Results for crystals of space group P-3m1: formation energy and volume per atom

This table holds calculated formation energy and volume per atom for 14 crystals of space group P-3m1. The calculations used PET-MAD-S 1.6 and were run in UPET 0.3.1.

<table>
<tr><th>crystal</th><th>formation energy (eV/atom)</th><th>volume per atom (Å³)</th></tr>
<tr><td>Au2Ge2Te5</td><td>0.00</td><td>25.72</td></tr>
<tr><td>MgCd2Ag3</td><td>-0.12</td><td>18.46</td></tr>
<tr><td>CuAuPd2Sn2</td><td>-0.21</td><td>17.20</td></tr>
<tr><td>Ti3Be2Ga</td><td>-0.25</td><td>13.61</td></tr>
<tr><td>Zn6Te5Se</td><td>-0.29</td><td>22.68</td></tr>
<tr><td>Al2CuPd</td><td>-0.30</td><td>15.88</td></tr>
<tr><td>CuPtSn2</td><td>-0.31</td><td>19.67</td></tr>
<tr><td>CdSn2Te3</td><td>-0.33</td><td>30.97</td></tr>
<tr><td>GePb2Se3</td><td>-0.48</td><td>27.19</td></tr>
<tr><td>ZnPb2Se3</td><td>-0.60</td><td>25.55</td></tr>
<tr><td>ScAl2Ru3</td><td>-0.65</td><td>14.34</td></tr>
<tr><td>CaMg2Bi2</td><td>-0.71</td><td>30.43</td></tr>
<tr><td>ZrTi2N3</td><td>-1.94</td><td>10.41</td></tr>
<tr><td>Cs2NaF3</td><td>-2.80</td><td>21.56</td></tr>
</table>

In this set, CdSn2Te3 has the largest volume per atom and ZrTi2N3 the smallest volume per atom, with values of 30.97 Å³ and 10.41 Å³. Across the table, the formation energy and the volume per atom vary without a clear pattern between them. I split the table into the 3 crystals that contain tellurium and the others. The mean volume per atom is 26.46 Å³ in the first group and 19.48 Å³ in the second.